**Computed minimum direct gaps for crystals that contain tellurium**

Using PBEsol in Quantum ESPRESSO, we computed the minimum direct gaps of 10 crystals that contain tellurium. The table summarizes what came out. Keep in mind that the geometries come from an earlier relaxation with PBE. The mean atomic mass is listed for reference only. It is taken from the formula and was not calculated.

```json
[
  {"crystal": "Cd5Te3Se2", "structure": "Cm", "mean atomic mass (u)": 110, "minimum direct gap (eV)": 0.274},
  {"crystal": "MgTe", "structure": "P6_3mc", "mean atomic mass (u)": 76, "minimum direct gap (eV)": 2.234},
  {"crystal": "Zn3CdTe4", "structure": "P3m1", "mean atomic mass (u)": 102, "minimum direct gap (eV)": 0.674},
  {"crystal": "Pb5Te2SeS2", "structure": "I4mm", "mean atomic mass (u)": 143, "minimum direct gap (eV)": 0.627},
  {"crystal": "KBiTe2", "structure": "R-3m", "mean atomic mass (u)": 126, "minimum direct gap (eV)": 1.151},
  {"crystal": "La2ZnP2Te", "structure": "P-6m2", "mean atomic mass (u)": 89, "minimum direct gap (eV)": 1.501},
  {"crystal": "ZnPb3Te3Se", "structure": "R3m", "mean atomic mass (u)": 144, "minimum direct gap (eV)": 1.041},
  {"crystal": "Mg3ZnTe3Se", "structure": "R3m", "mean atomic mass (u)": 75, "minimum direct gap (eV)": 1.595},
  {"crystal": "Pb3TeSe2", "structure": "Immm", "mean atomic mass (u)": 151, "minimum direct gap (eV)": 0.357},
  {"crystal": "KNaTe", "structure": "Pnma", "mean atomic mass (u)": 63, "minimum direct gap (eV)": 1.853}
]
```

In most rows, a larger minimum direct gap is paired with a lower mean atomic mass. Treat this as a tendency, not a rule. ZnPb3Te3Se and Cd5Te3Se2 go against this tendency. The minimum direct gap of ZnPb3Te3Se (1.041 eV) is larger than that of Cd5Te3Se2 (0.274 eV), yet its mean atomic mass (144 u) is higher than the mean atomic mass of Cd5Te3Se2 (110 u).